**Crystals of space group Pm-3m that contain nitrogen: density, lattice parameter a and formation energy**

For 17 crystals of space group Pm-3m that contain nitrogen, density, lattice parameter a and formation energy were calculated with SevenNet-l3i5 in SevenNet, and the table gives the results. The mean atomic masses are fixed by the formulas and were not calculated.

```
crystal  density (g/cm³)   a (Å)  mean atomic mass (u)  formation energy (eV/atom)
Hf4CN3            13.419  4.5634                  96.0                       -1.64
Hf3CrN4           11.967  4.4696                  80.4                       -1.44
Hf3VN4            11.841  4.4829                  80.3                       -1.59
Hf3TiN4           11.799  4.4810                  79.9                       -1.77
Zr3HfN4            8.706  4.5936                  63.5                       -1.74
NbMo3N4            8.663  4.3748                  54.6                       -0.31
HfCr3N4            8.274  4.2795                  48.8                       -0.74
Ni4N               8.068  3.7134                  49.8                        0.09
VNi3N              7.727  3.7276                  48.2                        0.03
Fe3NiN             7.425  3.7733                  48.0                       -0.11
Mn4N               7.401  3.7432                  46.8                       -0.18
La3InN             6.662  5.1423                 109.1                       -0.90
TiGa3N4            6.596  4.2875                  39.1                       -0.38
ScGa3N4            6.205  4.3622                  38.8                       -0.48
Ti3NbN4            6.067  4.3100                  36.6                       -1.56
TiV3N4             5.913  4.1620                  32.1                       -1.18
Ti3CrN4            5.513  4.2319                  31.5                       -1.43
```

Crystals with a higher formation energy mostly have a smaller lattice parameter a. The tendency fails for NbMo3N4 and TiV3N4: formation energy -0.31 eV/atom against -1.18 eV/atom, lattice parameter a 4.3748 Å against 4.1620 Å. The crystal with the higher formation energy, NbMo3N4, has the larger lattice parameter a. Lattice parameter a ranges from 3.7134 Å for Ni4N to 5.1423 Å for La3InN.